The table below lists the surface energy and mean nearest-neighbour distance of 10 films with (110) faces. All values were calculated with PET-OMat-S in UPET 0.3.1.

| crystal | crystal structure | film | surface energy (J/m²) | mean nearest-neighbour distance (Å) |
|---|---|---|---|---|
| Si2N2O(110) | Cmc2_1 | 9.4 Å | 1.9 | 1.66 |
| ZrTaC2(110) | P4/mmm | 9.2 Å | 1.3 | 2.23 |
| Mo(110) | bcc | 17.9 Å | 2.8 | 2.69 |
| Al2CoRu(110) | Heusler | 8.2 Å | 2.2 | 2.51 |
| GaN(110) | zinc blende | 4.9 Å | 1.8 | 1.89 |
| SiO2(110) | I-42d | 8.8 Å | 1.9 | 1.60 |
| WMo(110) | CsCl type | 6.7 Å | 3.0 | 2.68 |
| LaGaSb2(110) | C222_1 | 12.8 Å | 0.8 | 2.90 |
| ZnNi2Cu(110) | Heusler | 6.0 Å | 1.7 | 2.44 |
| GaIr(110) | CsCl type | 8.7 Å | 1.1 | 2.59 |

The surface energy does not follow the mean nearest-neighbour distance in any clear way for the crystals listed here. The surface energy ranges from 0.8 J/m² for LaGaSb2(110) to 3.0 J/m² for WMo(110). For the 3 crystals that contain gallium, the surface energy averages 1.2 J/m². The remaining crystals average 2.1 J/m².